# Effective hole mass, band gap and effective electron mass for crystals of two elements

The table below lists the effective hole mass, band gap and effective electron mass of 17 crystals of two elements, calculated with rVV10 in the unnamed plane-wave code. The mean atomic mass is not a result of the calculations but follows directly from the formula.

| crystal | hole mass (mₑ) | band gap (eV) | electron mass (mₑ) | mean atomic mass (u) |
|---|---|---|---|---|
| InS (R-3m) | 0.13 | 0.328 | 0.086 | 73.44 |
| InF (rock salt) | 0.26 | 0.958 | 0.188 | 66.91 |
| HgI2 (P4_2/nmc) | 0.36 | 0.780 | 0.146 | 151.46 |
| AsSe2 (C2) | 0.37 | 0.756 | 0.287 | 77.62 |
| TlF (rock salt) | 0.47 | 1.914 | 0.275 | 111.69 |
| HfS2 (CdI2 type) | 0.71 | 0.979 | 0.621 | 80.87 |
| PtS2 (CdI2 type) | 0.71 | 0.315 | 0.265 | 86.40 |
| CaO (rock salt) | 0.85 | 3.592 | 0.571 | 28.04 |
| Ga2S5 (C2/m) | 0.97 | 1.229 | 0.295 | 42.82 |
| Se2C (Pnma) | 1.03 | 1.701 | 1.116 | 56.65 |
| GeO (Cmce) | 1.39 | 1.815 | 0.385 | 44.31 |
| GeS2 (Ibam) | 1.65 | 1.450 | 0.588 | 45.58 |
| CsF (rock salt) | 1.85 | 5.120 | 0.396 | 75.95 |
| PbO (P6_3mc) | 2.07 | 1.526 | 0.530 | 111.60 |
| PtO2 (CdI2 type) | 2.28 | 1.208 | 0.864 | 75.69 |
| CO2 (Cmce) | 2.77 | 6.239 | 0.713 | 14.67 |
| CO2 (Pnma) | 3.66 | 6.286 | 0.753 | 14.67 |

Crystals with a larger effective hole mass mostly have a larger effective electron mass as well. For GeO and HfS2, the tendency is reversed. Although GeO has the larger effective hole mass (1.39 mₑ against 0.71 mₑ), its effective electron mass of 0.385 mₑ is smaller than that of HfS2, 0.621 mₑ. At 3.66 mₑ, the effective hole mass of CO2 (Pnma) is the largest in the table, while InS has the smallest, 0.13 mₑ.